**Calculated substitution energy, distance to the site's neighbours and change in volume per atom for a set of magnesium-doped crystals**

Here are the calculated substitution energy, distance to the site's neighbours and change in volume per atom for 7 magnesium-doped crystals, obtained with MACE-MPA-0 in MACE.

```
crystal    crystal structure                                                                defect  substitution energy (eV)  mean distance to neighbours (Å)  change in volume (%)
LuY2ScO6                P3m1                                            Mg-doped, cell of 40 atoms                     3.433                            2.476                  0.06
Mn2Al                 I4/mmm                                            Mg-doped, cell of 27 atoms                     1.653                            2.558                  3.33
Ga2O3                   R-3c                                            Mg-doped, cell of 40 atoms                    −0.567                            2.081                  0.59
Cu5Au2Pd              P4/mmm                                            Mg-doped, cell of 32 atoms                    −0.711                            2.709                 −0.25
Na2BiSbO6                 R3                                            Mg-doped, cell of 40 atoms                    −1.880                            2.302                 −2.56
ScInN2                  R-3m  Mg-doped, +1.6% biaxial strain in the (0001) plane, cell of 28 atoms                    −2.676                            2.328                 −0.78
NaAuF4                I4/mcm                                            Mg-doped, cell of 24 atoms                    −5.367                            1.958                 −0.82
```

Crystals with a larger change in volume per atom mostly have a higher substitution energy as well, though not without exceptions. An exception is Mg-doped Mn2Al: its change in volume per atom is larger than that of Mg-doped LuY2ScO6 (3.33 % against 0.06 %), yet its substitution energy is lower (1.653 eV against 3.433 eV). The change in volume per atom is largest for Mg-doped Mn2Al (3.33 %) and smallest for Mg-doped Na2BiSbO6 (−2.56 %). All defects here are neutral. Their energies refer to atoms exchanged with the pure elements.